Table of mean nearest-neighbour distance, electron affinity and band gap for sheets that contain indium

We calculated the mean nearest-neighbour distance, electron affinity and band gap of 11 sheets that contain indium with PBEsol, using Quantum ESPRESSO, and collected the results in this table.

```
crystal   mean nearest-neighbour distance (Å)  electron affinity (eV)  band gap (eV)
InBr                                   2.9602                   2.720           2.26
NaInI4                                 2.9383                   4.786           1.48
In4Br3Cl                               2.9175                   2.656           2.09
In4BrCl3                               2.8375                   2.593           2.42
InCl                                   2.7999                   2.573           2.65
In2Te3                                 2.7959                   4.213           0.64
GaIn2Te3                               2.6907                   3.836           1.56
GaIn2Se3                               2.5493                   4.279           1.64
GaIn2S3                                2.4223                   4.310           1.93
In2Cd2O5                               2.2259                   6.813           0.90
Zn2In2O5                               2.1220                   6.612           1.44
```

Crystals with a larger electron affinity tend to have a smaller band gap. NaInI4 doesn't follow this tendency: its electron affinity is larger than that of In2Te3 (4.786 eV against 4.213 eV), yet its band gap is larger (1.48 eV against 0.64 eV).